The following table holds calculated values. It gives the maximum zone-centre phonon frequency without LO shift, density and mean nearest-neighbour distance for 10 crystals that contain cadmium. The calculations used PET-OMAD-S in UPET.

| crystal | structure | max. phonon at Γ, no LO shift (cm⁻¹) | density (g/cm³) | mean nearest-neighbour distance (Å) |
|---|---|---|---|---|
| Zn2Cd4TeS5 | P3m1 | 323 | 4.9 | 2.446 |
| Be2Cd4Te3Se3 | P3m1 | 512 | 5.6 | 2.504 |
| Mg2ZnCd4Se7 | R3m | 306 | 5.0 | 2.566 |
| Cd4TeSeS2 | Pm | 267 | 5.4 | 2.572 |
| CdBi2S4 | I-42d | 299 | 6.1 | 2.600 |
| Cd2Si | antifluorite | 180 | 6.5 | 2.755 |
| CdAg2 | I4/mmm | 138 | 10.3 | 2.833 |
| Zr2Cd | I4/mmm | 167 | 7.7 | 3.032 |
| YCd | CsCl type | 127 | 6.7 | 3.195 |
| CsCdSb | P4/nmm | 135 | 5.8 | 3.211 |

No crystal in the table has a density above that of CdAg2, which is 10.3 g/cm³. None has a density below that of Zn2Cd4TeS5, which is 4.9 g/cm³. Crystals with a larger mean nearest-neighbour distance mostly have a higher density as well. CsCdSb and CdAg2 go against this tendency. The mean nearest-neighbour distance of CsCdSb is larger, at 3.211 Å against 2.833 Å. Yet its density is lower, at 5.8 g/cm³ against 10.3 g/cm³. Of the crystals in the table, 3 contain tellurium. For these, the density averages 5.3 g/cm³. For the rest, it averages 6.9 g/cm³.